Listed below are 16 single layers that contain sulfur with their ionisation energy, electron affinity and band gap, as calculated with HSEsol in VASP. Structural relaxation had been carried out earlier with a different method, PBEsol.

| crystal | ionisation energy (eV) | electron affinity (eV) | band gap (eV) |
|---|---|---|---|
| Pt3SnS8 | 6.9 | 4.6 | 2.27 |
| HfS3 | 6.5 | 4.7 | 1.85 |
| ZrS2 | 7.0 | 5.1 | 1.84 |
| W2MoS6 | 6.2 | 3.8 | 2.42 |
| ZrHfTiSnS8 | 6.9 | 5.5 | 1.45 |
| NbReMo2S8 | 6.4 | 4.2 | 2.22 |
| ZrS3 | 6.6 | 4.6 | 1.91 |
| Sb4Se5S | 6.1 | 4.6 | 1.55 |
| SbAsTe2S | 5.1 | 4.2 | 0.81 |
| ZrHf4SnS12 | 7.0 | 5.5 | 1.51 |
| Hf2TiSnS8 | 6.9 | 5.5 | 1.40 |
| ZrTiSeS2O3 | 5.6 | 4.2 | 1.41 |
| HfS2 | 6.9 | 5.0 | 1.93 |
| TiS3 | 5.8 | 4.8 | 1.08 |
| TaRhS4 | 6.4 | 5.4 | 0.99 |
| Bi2S3 | 6.4 | 4.3 | 2.11 |

Divided into the 5 crystals that contain hafnium and the remaining ones, the table gave mean values of electron affinity of 5.2 eV and 4.5 eV. A larger electron affinity mostly went together with a higher ionisation energy. The tendency did not hold for TaRhS4 and Pt3SnS8. With a larger electron affinity (5.4 eV against 4.6 eV), TaRhS4 nevertheless had the lower ionisation energy of the two (6.4 eV against 6.9 eV). TiS3 and NbReMo2S8 likewise did not follow the tendency: with 4.8 eV against 4.2 eV, TiS3 had the larger electron affinity, while its ionisation energy was lower, at 5.8 eV against 6.4 eV for NbReMo2S8.